Calculated Young's modulus, density and volume per atom of crystals of three elements

Calculations with PET-OMAD-S in UPET 0.3.1 gave the Young's modulus, density and volume per atom shown here. The table contains 9 crystals of three elements.

| crystal | Young's modulus (GPa) | density (g/cm³) | volume per atom (Å³) |
|---|---|---|---|
| LuPtBi (P-43m) | 76.30 | 12.88 | 24.881 |
| PdPtSi (P-62m) | 154.06 | 12.87 | 14.179 |
| W2MoSn6 (C222) | 177.35 | 11.36 | 19.097 |
| ZnCu6Ge (P-6m2) | 121.93 | 9.00 | 11.978 |
| Pb2TeSe (P4/mmm) | 54.09 | 8.28 | 31.117 |
| CdHg3Te4 (P-43m) | 26.91 | 7.36 | 34.549 |
| Ta2MoO8 (Cmmm) | 197.44 | 6.43 | 13.743 |
| TaNbAl6 (P4/nmm) | 205.27 | 5.79 | 15.617 |
| LiMgAs (Pnma) | 79.62 | 3.01 | 19.537 |

In most cases, the crystal with the higher Young's modulus has the smaller volume per atom. Some pairs break this pattern. TaNbAl6 and ZnCu6Ge go against this tendency. TaNbAl6 has the higher Young's modulus of the two (205.27 GPa against 121.93 GPa). Yet its volume per atom is larger (15.617 Å³ against 11.978 Å³).